Calculated substitution energy, maximum gap near the Fermi level and distance to the site's neighbours of point defects in crystals that contain vanadium

Using the unnamed code, we computed the substitution energy, maximum gap near the Fermi level and distance to the site's neighbours of 8 point defects in crystals that contain vanadium at the r2SCAN+rVV10 level. The results are listed in the table.

```
crystal	crystal structure	defect	substitution energy (eV)	max. gap near the Fermi level (eV)	mean distance to neighbours (Å)
MgVO2	C2/m	Sr-doped, cell of 32 atoms	1.9	1.318	2.31
ScVO4	I4_1/amd	Se-doped, cell of 36 atoms	5.1	1.986	2.18
CaV2O6	C2/m	S-doped, cell of 54 atoms	2.8	2.281	2.06
NbVO5	Cm	Ta-doped, cell of 28 atoms	-0.6	2.042	1.99
Sr3V2O8	R-3m	Hf-doped, cell of 26 atoms	2.3	3.586	1.91
LaVO4	P2_1/c	W-doped, cell of 24 atoms	2.6	2.965	1.80
MgVO3	Cmcm	Fe-doped, cell of 40 atoms	4.0	0.885	1.73
V2O5	Pmmn	As-doped, cell of 28 atoms	2.3	1.401	1.72
```

The maximum gap near the Fermi level does not follow the substitution energy in any clear way across the table. The largest maximum gap near the Fermi level in the table belongs to Hf-doped Sr3V2O8 (3.586 eV) and the smallest maximum gap near the Fermi level to Fe-doped MgVO3 (0.885 eV).

All defects considered are neutral, with energies given for atoms exchanged with the pure elements.